Computed maximum zone-centre phonon frequency without LO shift, estimated Vickers hardness and mean nearest-neighbour distance across crystals of space group Pm that contain nitrogen

This table gives the maximum zone-centre phonon frequency without LO shift, estimated Vickers hardness and mean nearest-neighbour distance of 15 crystals of space group Pm that contain nitrogen as calculated with PET-OMAD-S in UPET.

| crystal | max. phonon at Γ, no LO shift (cm⁻¹) | estimated Vickers hardness (GPa) | mean nearest-neighbour distance (Å) |
|---|---|---|---|
| GaIn3As3N | 473 | 4.54 | 2.32 |
| Ga5InAs4N2 | 513 | 6.55 | 2.20 |
| Al2Ga2P3N | 569 | 7.34 | 2.15 |
| Ga2In2AsN3 | 574 | 6.22 | 2.05 |
| AlIn7N8 | 661 | 8.30 | 2.09 |
| GaAl3N4 | 717 | 16.56 | 1.90 |
| Al2Ga2PN3 | 733 | 9.54 | 1.97 |
| AlGa4In3N8 | 754 | 11.35 | 1.97 |
| Al5GaN6 | 771 | 16.92 | 1.90 |
| Ga7BN8 | 774 | 17.22 | 1.83 |
| Si3Ge2SnN8 | 950 | 11.39 | 1.79 |
| SiGeSnN4 | 958 | 8.26 | 1.82 |
| Si3GeSn2N8 | 985 | 10.08 | 1.79 |
| Si2Ge3SnN8 | 1010 | 11.54 | 1.80 |
| Si4GeSnN8 | 1039 | 11.83 | 1.77 |

The mean nearest-neighbour distance and the estimated Vickers hardness move mostly in opposite directions: a larger mean nearest-neighbour distance usually goes with a lower estimated Vickers hardness. GaAl3N4 and Si3GeSn2N8 go against this tendency: GaAl3N4 has the larger mean nearest-neighbour distance (1.90 Å against 1.79 Å), yet its estimated Vickers hardness is higher, 16.56 GPa against 10.08 GPa.

The 3 crystals that contain arsenic have a mean estimated Vickers hardness of 5.77 GPa, the others one of 11.69 GPa. Of all crystals in the table, Ga7BN8 has the highest estimated Vickers hardness, at 17.22 GPa, and GaIn3As3N the lowest, at 4.54 GPa. Ga7BN8 and SiGeSnN4 have nearly the same mean nearest-neighbour distance, 1.83 Å and 1.82 Å, but clearly different estimated Vickers hardness: 17.22 GPa against 8.26 GPa.